**Crystals that contain selenium compared by minimum direct gaps**

Calculated values of minimum direct gaps are tabulated for 10 crystals that contain selenium. The method is r2SCAN+rVV10 and the program VASP. Structural relaxation had been carried out beforehand with PBE+D3(BJ). The mean atomic mass is not a calculated result. It follows from the formula.

```
crystal     structure  minimum direct gap (eV)  mean atomic mass (u)
Bi2TeSe          P3m1                    0.328                156.13
WTeSe             R3m                    1.555                130.14
HfPtSe2S2        P2/m                    0.864                 99.27
In4TeSeS2        P3m1                    0.516                 91.25
ZrSe3          P2_1/m                    0.557                 82.03
Zr5Se8S2        P-3m1                    1.129                 76.80
Rb4SrSe2F2     P4/mmm                    1.459                 69.49
MoSeS           P-3m1                    1.700                 68.99
Ga3Se2S            Cm                    1.480                 66.53
ZrSn3SeS7        P3m1                    1.568                 62.56
```

- Of all the entries, MoSeS has the largest minimum direct gap, at 1.700 eV. The smallest is that of Bi2TeSe, at 0.328 eV.
- On the whole, the minimum direct gap is smaller where the mean atomic mass is higher.
- The tendency does not hold for WTeSe and ZrSe3. Although WTeSe has the higher mean atomic mass of the two (130.14 u, 82.03 u), its minimum direct gap of 1.555 eV is larger than the 0.557 eV of ZrSe3.
- For the 3 crystals that contain tellurium, the mean minimum direct gap is 0.800 eV. The remaining crystals give 1.251 eV.

Bear in mind that some of these crystals exist only on paper, and calculations like these cannot tell whether all of them can be made.